We calculated the density and volume per atom of 11 elemental crystals with vdW-DF in VASP. The results are collected in the table.

```
crystal,structure,density (g/cm³),volume per atom (Å³)
Sn,diamond,5.1,38.8
W,bcc,18.4,16.6
Te,R-3m,6.0,35.1
Pb,fcc,10.2,33.8
Os,hcp,21.4,14.8
Ni,fcc,8.6,11.4
Al,fcc,2.6,17.0
C,diamond,3.4,5.8
Si,diamond,2.2,20.9
Au,fcc,17.2,19.1
C,P6_3/mmc,3.4,5.8
```

No clear link between the volume per atom and the density is apparent in these data. The density in g/cm³ is 1.6605 times the ratio of the mean atomic mass, in u, to the volume per atom, in Å³. The density ranges from 2.2 g/cm³ for Si to 21.4 g/cm³ for Os.